Calculated surface energy and work function for films with (110) faces

These 6 films with (110) faces are listed with their surface energy and work function, which we calculated with PBE in VASP.

\begin{tabular}{lrrrr}
\hline
crystal & crystal structure & film & surface energy (J/m²) & work function (eV) \\
\hline
Hf3TiCN3(110) & P4mm & 6.8 Å & 1.417 & 2.564 \\
NaBi(110) & P4/mmm & 4.9 Å & 0.234 & 2.995 \\
In(110) & bcc & 13.4 Å & 0.304 & 3.816 \\
IrMo(110) & Pmma & 10.6 Å & 3.030 & 4.474 \\
Fe2CoAu(110) & Pmmm & 4.3 Å & 1.463 & 4.730 \\
Fe2CoNi(110) & Pmmm & 6.2 Å & 2.092 & 4.816 \\
\hline
\end{tabular}

IrMo(110) has the highest surface energy in the table, 3.030 J/m², while NaBi(110) has the lowest, 0.234 J/m². Crystals with a higher surface energy tend to have a larger work function as well, though not in every case. The trend fails for Hf3TiCN3(110) and NaBi(110). Hf3TiCN3(110) leads in surface energy, 1.417 J/m² to 0.234 J/m², and yet its work function of 2.564 eV is smaller than the 2.995 eV of NaBi(110).